### Density and mean nearest-neighbour distance of crystals that contain silicon

Calculations with PET-OMAD-S in UPET supply the density and mean nearest-neighbour distance of 13 crystals that contain silicon, which the following table sets side by side. Unlike the other columns, the mean atomic mass needs no calculation beyond the formula itself.

| crystal | structure | density (g/cm³) | mean atomic mass (u) | mean nearest-neighbour distance (Å) |
|---|---|---|---|---|
| InSi | rock salt | 5.526 | 71.5 | 2.779 |
| TiNiSi2 | P4/mmm | 5.473 | 40.7 | 2.567 |
| PtIrSiGe | Pmn2_1 | 13.451 | 122.0 | 2.438 |
| SiGe7 | Cm | 4.982 | 67.1 | 2.426 |
| Ni2SiGe3 | Pn-3m | 6.878 | 60.6 | 2.424 |
| ZnSiP2 | P3m1 | 3.416 | 38.9 | 2.250 |
| In4SiO8 | C2/m | 6.053 | 47.3 | 1.968 |
| Si2GeC2 | R3m | 4.081 | 30.6 | 1.962 |
| Si2GeC | Ama2 | 3.816 | 35.2 | 1.954 |
| Hf3SiO8 | C2/m | 8.602 | 57.6 | 1.910 |
| Mg4SiGe2SnN8 | P1 | 4.333 | 31.3 | 1.892 |
| SiO2 | P2_12_12_1 | 2.234 | 20.0 | 1.620 |
| SiO2 | Cc | 2.154 | 20.0 | 1.616 |

- No crystal here has a mean nearest-neighbour distance above that of InSi, 2.779 Å, and none falls below that of SiO2 (Cc), 1.616 Å.
- Where the mean atomic mass is higher, the mean nearest-neighbour distance tends to be larger too.
- The trend does not hold for Ni2SiGe3 and TiNiSi2. The mean atomic mass of Ni2SiGe3 (60.6 u) exceeds that of TiNiSi2 (40.7 u), while the mean nearest-neighbour distance of Ni2SiGe3 (2.424 Å) is smaller than the 2.567 Å of TiNiSi2.
- Compare Hf3SiO8 with ZnSiP2 and the rule fails again. The mean atomic mass is higher for Hf3SiO8, 57.6 u rather than 38.9 u. The mean nearest-neighbour distance, however, is smaller for Hf3SiO8: 1.910 Å, where ZnSiP2 has 2.250 Å.